## Computed lattice parameter a, width of the top valence band, c/a ratio and minimum direct gap for crystals of the CdI2 type

For 7 crystals of the CdI2 type, the lattice parameter a, width of the top valence band, c/a ratio and minimum direct gap were calculated with PBEsol using the unnamed plane-wave code, and the results are collected in the table below.

```
crystal,a (Å),top valence band width (eV),c/a,minimum direct gap (eV)
HfO2,3.208,1.1,1.41,4.85
MgBr2,3.767,1.5,1.61,4.26
CdI2,4.153,1.5,1.58,2.56
MgI2,4.060,1.7,1.62,3.69
SnS2,3.626,2.1,1.54,1.58
ZrS2,3.578,2.3,1.55,1.22
HfS2,3.547,2.4,1.57,1.50
```

The largest minimum direct gap in the table belongs to HfO2, at 4.85 eV, while the smallest is that of ZrS2, at 1.22 eV. A tendency can be observed for the width of the top valence band to be smaller in crystals whose minimum direct gap is larger, though not without exceptions.

The tendency does not hold for MgI2 and CdI2. The minimum direct gap is 3.69 eV for MgI2 and 2.56 eV for CdI2, but the width of the top valence band of MgI2, 1.7 eV, is larger than the 1.5 eV of CdI2. The 3 crystals that contain sulfur have a mean minimum direct gap of 1.43 eV, against 3.84 eV for the remaining crystals.